## Films that contain tellurium: calculated mean nearest-neighbour distance, surface energy and minimum direct gap

The mean nearest-neighbour distance, surface energy and minimum direct gap of 15 films that contain tellurium were calculated with PBE in VASP, and the results are collected in the following table.

| crystal | crystal structure | film | mean nearest-neighbour distance (Å) | surface energy (J/m²) | minimum direct gap (eV) |
|---|---|---|---|---|---|
| PtBiTe(001) | P2_13 | 6.8 Å | 2.71 | 0.404 | 0.249 |
| Sc2GeTe2Se2(100) | Imm2 | 8.4 Å | 2.68 | 0.210 | 0.638 |
| SnPbTeSe(11-20) | R3m | 6.7 Å | 2.82 | 0.342 | 0.780 |
| ZnHg2Te2Se(100) | I-4m2 | 6.7 Å | 2.67 | 0.173 | 0.803 |
| GeSnTeS(11-20) | R3m | 6.3 Å | 2.59 | 0.293 | 0.941 |
| InSbTe3(010) | Cc | 8.2 Å | 2.80 | 0.101 | 0.983 |
| ZnHgTeS(11-20) | R3m | 6.5 Å | 2.44 | 0.208 | 1.061 |
| SbAsTe2S(010) | C2/m | 8.1 Å | 2.51 | 0.115 | 1.216 |
| Cd3TeSeS(100) | Imm2 | 6.6 Å | 2.62 | 0.273 | 1.220 |
| ZnTe(110) | zinc blende | 8.7 Å | 2.63 | 0.238 | 1.739 |
| MgCdTe2(11-20) | R3m | 9.3 Å | 2.79 | 0.252 | 1.855 |
| Zn4CdTeS4(010) | R3m | 6.0 Å | 2.36 | 0.279 | 1.870 |
| KScTeS(11-20) | R3m | 4.1 Å | 2.73 | 0.215 | 2.140 |
| Mg4TeSe3(11-20) | R3m | 10.8 Å | 2.58 | 0.372 | 2.162 |
| Mg4Te3Se(010) | Cm | 6.8 Å | 2.66 | 0.317 | 2.580 |

Of all the crystals in the table, PtBiTe(001) has the highest surface energy, 0.404 J/m², and InSbTe3(010) the lowest, 0.101 J/m². In this set of crystals, knowing the minimum direct gap tells us little about the surface energy.